Calculations with rev-vdW-DF2 in CP2K provide the volume per atom and band gap of the 10 crystals of space group P6_3/mmc that contain sulfur gathered in the table below. The mean atomic mass is listed alongside the calculated values, although it follows simply from the composition given by the formula.

\begin{tabular}{lrrr}
\hline
crystal & volume per atom (Å³) & band gap (eV) & mean atomic mass (u) \\
\hline
WMo3S8 & 17.873 & 0.84 & 61 \\
InS & 26.977 & 0.55 & 73 \\
NaNbS2 & 18.061 & 0.60 & 45 \\
RuS2 & 17.722 & 0.00 & 55 \\
LiNbS2 & 15.883 & 0.73 & 41 \\
VPbS2 & 20.562 & 0.00 & 81 \\
KNbS2 & 20.132 & 0.77 & 49 \\
NbS2 & 19.625 & 0.00 & 52 \\
TaS2 & 19.160 & 0.00 & 82 \\
PbS & 33.597 & 1.42 & 120 \\
\hline
\end{tabular}

The band gap shows no consistent trend along the series LiNbS2 0.73 eV, NaNbS2 0.60 eV, KNbS2 0.77 eV, in which one element descends its group of the periodic table. No clear connection between the band gap and the volume per atom can be made out in this table.